## The substitution energy and change in volume per atom of point defects in crystals that contain barium

For 8 point defects in crystals that contain barium we tabulate the substitution energy and change in volume per atom. These are computed results, obtained with SevenNet-0 using SevenNet.

| crystal | crystal structure | defect | substitution energy (eV) | change in volume (%) |
|---|---|---|---|---|
| BaZrO3 | I4/mcm | N-doped, cell of 30 atoms | 5.1 | 0.5 |
| BaIr2B2 | I4/mmm | Cl-doped, cell of 25 atoms | -0.7 | 2.3 |
| BaSrTi2O6 | I4mm | F-doped, cell of 30 atoms | -0.6 | -0.8 |
| BaSrPd4As4 | C2/m | Sb-doped, cell of 30 atoms | 0.1 | 1.7 |
| Ba2ZrTiO6 | Amm2 | Ga-doped, cell of 40 atoms | 5.4 | 0.0 |
| Ba2ScTaO6 | Amm2 | P-doped, cell of 30 atoms | 5.8 | 4.4 |
| Ba2ZrSnO6 | P4/mmm | N-doped, cell of 40 atoms | 5.0 | 0.5 |
| Ba2ZrNbO6 | P4/mmm | F-doped, cell of 40 atoms | 0.6 | 0.7 |

Of the crystals listed, P-doped Ba2ScTaO6 has the largest change in volume per atom (4.4 %) and F-doped BaSrTi2O6 the smallest (-0.8 %). We find no clear pattern linking the change in volume per atom to the substitution energy in this set. The 4 crystals that contain zirconium have a mean change in volume per atom of 0.4 %, the others a mean of 1.9 %.

Here the defects carry no charge, and the energies assume that atoms are exchanged with the pure elements.